This entry collects calculated values of the distance to the site's neighbours, maximum gap near the Fermi level and change in volume per atom for 11 germanium-doped crystals that contain silicon. All calculations were carried out in GPAW 26.7.0 at the PBEsol level.

\begin{tabular}{lrrrrr}
\hline
crystal & crystal structure & defect & mean distance to neighbours (Å) & max. gap near the Fermi level (eV) & change in volume (\%) \\
\hline
Os2Si3 & Pbcn & Ge-doped, cell of 40 atoms & 2.66 & 0.8 & 0.4 \\
MgSiAs2 & I-42d & Ge-doped, cell of 32 atoms & 2.53 & 0.6 & 0.5 \\
SiSn & zinc blende & Ge-doped, cell of 32 atoms & 2.45 & 0.3 & -1.4 \\
Si & diamond & Ge-doped, cell of 32 atoms & 2.40 & 0.5 & 0.4 \\
ZnHgSiSe4 & I-4 & Ge-doped, cell of 35 atoms & 2.39 & 0.9 & 0.5 \\
Zr3Si3N8 & R3 & Ge-doped, cell of 28 atoms & 2.39 & 0.6 & 5.0 \\
SrSi6N8 & Imm2 & Ge-doped, cell of 30 atoms & 2.32 & 1.2 & 6.0 \\
SiS2 & P2\_1/c & Ge-doped, cell of 36 atoms & 2.24 & 2.3 & 0.6 \\
Si4SnC5 & P3m1 & Ge-doped, cell of 40 atoms & 1.99 & 1.0 & 0.7 \\
Si5SnC6 & Cm & Ge-doped, cell of 24 atoms & 1.97 & 0.9 & 1.2 \\
SiO2 & I4\_1/amd & Ge-doped, cell of 30 atoms & 1.87 & 5.1 & 2.0 \\
\hline
\end{tabular}

With 5.1 eV, Ge-doped SiO2 shows the largest maximum gap near the Fermi level of the set, while Ge-doped SiSn, with 0.3 eV, shows the smallest. Taken as a whole, the data suggest that a larger distance to the site's neighbours is usually accompanied by a smaller maximum gap near the Fermi level. One departure from this pattern concerns Ge-doped Os2Si3 and Ge-doped Si. The distance to the site's neighbours of Ge-doped Os2Si3 is larger (2.66 Å against 2.40 Å), while its maximum gap near the Fermi level is larger (0.8 eV against 0.5 eV). Another case of this kind concerns Ge-doped SrSi6N8 and Ge-doped Si5SnC6. The distance to the site's neighbours of Ge-doped SrSi6N8 is larger, at 2.32 Å as opposed to 1.97 Å, while its maximum gap near the Fermi level is larger, with 1.2 eV for Ge-doped SrSi6N8 and 0.9 eV for Ge-doped Si5SnC6.